Computed values of lattice parameter a, formation energy and density for crystals with the cubic Laves structure

Listed below are 9 crystals with the cubic Laves structure with their lattice parameter a, formation energy and density. The values were calculated in SIESTA at the LDA level. No calculation was needed for the mean atomic mass, which followed from the formula.

| crystal | a (Å) | formation energy (eV/atom) | mean atomic mass (u) | density (g/cm³) |
|---|---|---|---|---|
| HfW2 | 7.49 | -0.155 | 182.06 | 17.266 |
| Cu2Pt | 6.62 | -0.025 | 107.39 | 14.734 |
| HfZn2 | 7.10 | -0.308 | 103.08 | 11.479 |
| NaBi2 | 9.27 | -0.117 | 146.98 | 7.359 |
| ZrV2 | 7.20 | 0.033 | 64.37 | 6.870 |
| NaAg2 | 7.75 | -0.056 | 79.58 | 6.815 |
| TiV2 | 6.96 | 0.088 | 49.92 | 5.899 |
| NaCu2 | 6.99 | 0.152 | 50.03 | 5.828 |
| CaLi2 | 8.46 | -0.022 | 17.99 | 1.185 |

No crystal in the table had a formation energy above that of NaCu2, which was 0.152 eV/atom, or below that of HfZn2, which was -0.308 eV/atom. In most cases, a higher formation energy went with a lower mean atomic mass. The tendency did not hold for NaBi2 and HfZn2. NaBi2 had a formation energy of -0.117 eV/atom and a mean atomic mass of 146.98 u, while HfZn2 had -0.308 eV/atom and 103.08 u, so the higher formation energy came with the higher mean atomic mass. Another exception concerned NaCu2 and CaLi2. Although NaCu2 had the higher formation energy, at 0.152 eV/atom against -0.022 eV/atom, its mean atomic mass was higher, at 50.03 u against 17.99 u for CaLi2.